Computed maximum gap near the Fermi level, outward shift of the neighbours and maximum shift of a host atom for point defects in crystals that contain arsenic

The following table presents calculated values of the maximum gap near the Fermi level, outward shift of the neighbours and maximum shift of a host atom for 7 point defects in crystals that contain arsenic. The calculations were performed in VASP 6.6.1 with PBEsol.

| crystal | crystal structure | defect | max. gap near the Fermi level (eV) | mean outward shift of neighbours (Å) | max. shift of a host atom (Å) |
|---|---|---|---|---|---|
| Al2Ga2As3P | Cm | As-on-P antisite, cell of 32 atoms | 1.0 | 0.067 | 0.1 |
| B6AsP5 | Cm | As-on-P antisite (site 5 of 5), cell of 36 atoms | 1.0 | 0.075 | 0.1 |
| NaZnAs | P4/nmm | Na vacancy, cell of 23 atoms | 0.5 | -0.047 | 0.1 |
| Ga3AsP2 | Imm2 | Ga-on-As antisite, cell of 30 atoms | 0.9 | -0.009 | 0.1 |
| AlGa2As3 | Imm2 | As-on-Al antisite, cell of 30 atoms | 0.4 | 0.121 | 0.1 |
| Al3GaSb2As2 | Pm | As-on-Sb antisite (site 2 of 2), cell of 32 atoms | 0.3 | -0.145 | 0.2 |
| B2SbAs | R3m | B vacancy (next to 3 As and 1 Sb), cell of 31 atoms | 0.2 | -0.017 | 0.2 |

A mean maximum gap near the Fermi level of 1.0 eV is found for the 3 crystals that contain phosphorus, compared with 0.3 eV for the rest of the table. As a general tendency, rather than a rule, the crystals with a larger maximum gap near the Fermi level are those with a smaller maximum shift of a host atom.